# Calculated density of states near the Fermi level and change in volume per atom for point defects in crystals that contain palladium

All values of density of states near the Fermi level and change in volume per atom in this table come from PBEsol calculations performed with GPAW on 10 point defects in crystals that contain palladium.

```
crystal      crystal structure                                           defect  DOS within 0.4 eV of the Fermi level (states/eV per atom)  change in volume (%)
PdPtTe2Se2                P3m1                                            25% S                                                       0.37                  -1.8
CoPdO2                    R-3m                                           25% Cu                                                       0.36                  -1.0
SrPd2Ge2                I4/mmm                       Ba-doped, cell of 25 atoms                                                       0.55                   1.4
NaLiPd6                   C2/m  16.7% Pt, +2% biaxial strain in the (001) plane                                                       0.98                   0.3
Pd2SiGe                 P2_1/m                                           25% Zn                                                       0.25                  -0.1
PdPtSi                   I-4m2                       Au-doped, cell of 24 atoms                                                       0.42                   1.1
PdPtTe2                 P2_1/m                                           25% Ag                                                       0.49                   0.6
PdPt3Si2Ge2                 Pm                                         12.5% As                                                       0.29                   1.0
Zr2TiPdSi4                  Pm                                         6.25% Ga                                                       0.57                   0.4
PdPtSiGe                Pmn2_1                                           25% Bi                                                       0.33                   6.6
```

Comparing the change in volume per atom with the density of states near the Fermi level across the table reveals no systematic trend. With 6.6 %, PdPtSiGe with 25% Bi shows the largest change in volume per atom in the table, while the smallest change in volume per atom, -1.8 %, belongs to PdPtTe2Se2 with 25% S.